The following table reports calculated change in volume per atom and distance to the site's neighbours for 14 point defects in crystals that contain titanium, obtained with MACE-MPA-0 in MACE.

| crystal | crystal structure | defect | change in volume (%) | mean distance to neighbours (Å) |
|---|---|---|---|---|
| BaSrTi2O6 | Amm2 | 8.33% N | 0.338 | 1.945 |
| Ba2TiSnO6 | Fm-3m | Nb-doped, cell of 40 atoms | 1.682 | 2.014 |
| ZrTi3Cr2N6 | P2/m | 16.7% C | 0.190 | 2.053 |
| TiSi2O6 | C2 | Er-doped, cell of 36 atoms | -0.137 | 2.092 |
| Ti4AlN3 | P6_3/mmc | 4.17% C | 0.199 | 2.120 |
| TiWN | P3m1 | Mo-doped, cell of 27 atoms | -0.080 | 2.147 |
| HfTi3N4 | R-3m | W-doped, cell of 32 atoms | -1.289 | 2.200 |
| Ti2NbAlC2 | P3m1 | Mo-doped, cell of 48 atoms | -0.438 | 2.228 |
| Ti2GaCuO6 | R3 | Pd-doped, cell of 40 atoms | 1.391 | 2.269 |
| TiCo2Sn | Heusler | 12.5% Ni | 0.486 | 2.631 |
| Zr3Ti4PdSi8 | Pm | 25% Sc | 2.436 | 2.740 |
| TiRu5W4 | P4/mmm | 25% Ta | 1.561 | 2.822 |
| Ti2Cu | I4/mmm | Nb-doped, cell of 27 atoms | 0.343 | 2.835 |
| HfTiSiGe | Pmmm | 25% Ga | -0.289 | 2.867 |

We find no evident connection between the change in volume per atom and the distance to the site's neighbours for this set of crystals. The largest distance to the site's neighbours in the table belongs to HfTiSiGe with 25% Ga (2.867 Å) and the smallest distance to the site's neighbours to BaSrTi2O6 with 8.33% N (1.945 Å).